This covers 10 crystals that contain chromium. For each one the table gives elastic constant C13, mean nearest-neighbour distance and bulk modulus, calculated with SevenNet-l3i5 in SevenNet 0.13.0. One caveat: some of these crystals exist only on paper. Whether all of them can be made is not shown by these calculations.

```
crystal      structure  C13 (GPa)  mean nearest-neighbour distance (Å)  bulk modulus (GPa)
TaCrC2            R-3m      216.7                                 2.12                 309
TaNbCrC3          I4mm      120.7                                 2.12                 307
Cr4FeCoB4         P4/m      268.4                                 2.04                 306
CrMoC             P3m1      217.3                                 2.04                 272
TaCrN2           P-3m1      141.3                                 2.09                 247
Ti3Cr3Al2C4      P-3m1      128.2                                 2.15                 185
CrAl5CuW        P4/mmm      116.6                                 2.65                 156
ZnCr4GeC2        P-6m2      110.2                                 2.14                 150
TiCrNi2Sb2         R3m       98.9                                 2.56                 126
Cr3NiBi4         P-3m1       51.7                                 2.83                  60
```

If you sort by elastic constant C13, the bulk modulus mostly rises along with it. A higher elastic constant C13 tends to mean a higher bulk modulus. Compare Cr4FeCoB4 with TaCrC2. Cr4FeCoB4 has a higher elastic constant C13 (268.4 GPa against 216.7 GPa). Its bulk modulus, though, is lower: 306 GPa against 309 GPa. The mean bulk modulus is 288 GPa for the 3 crystals that contain tantalum. For all others it is 179 GPa.